For 6 crystals of space group Pmmm, the table gives the maximum lasting d-shell moment and maximum instantaneous d-shell moment. These values come from calculations with PBEsol+DMFT, carried out in w2dynamics. For the structures themselves we relied on a previous relaxation with PBEsol. DMFT describes the paramagnet at 600 K. Unlike the other columns, the mean atomic mass needs no calculation beyond the chemical formula.

```json
[
  {"crystal": "AlFeNiIr", "max. lasting moment of a d shell (μB)": 2.4, "max. instantaneous moment of a d shell (μB)": 2.671, "mean atomic mass (u)": 83.4},
  {"crystal": "MnAlNiAu", "max. lasting moment of a d shell (μB)": 3.3, "max. instantaneous moment of a d shell (μB)": 3.456, "mean atomic mass (u)": 84.4},
  {"crystal": "MnZnNiRh", "max. lasting moment of a d shell (μB)": 3.7, "max. instantaneous moment of a d shell (μB)": 3.799, "mean atomic mass (u)": 70.5},
  {"crystal": "MnAlNiRh", "max. lasting moment of a d shell (μB)": 3.7, "max. instantaneous moment of a d shell (μB)": 3.833, "mean atomic mass (u)": 60.9},
  {"crystal": "MnGaNiRh", "max. lasting moment of a d shell (μB)": 3.7, "max. instantaneous moment of a d shell (μB)": 3.835, "mean atomic mass (u)": 71.6},
  {"crystal": "MnInNiRh", "max. lasting moment of a d shell (μB)": 3.8, "max. instantaneous moment of a d shell (μB)": 3.935, "mean atomic mass (u)": 82.8}
]
```

There is a tendency here: where the maximum lasting d-shell moment is larger, the maximum instantaneous d-shell moment is mostly larger as well. Averaged over the 3 crystals that contain aluminium, the maximum instantaneous d-shell moment comes to 3.320 μB. For the remaining crystals the mean is 3.856 μB.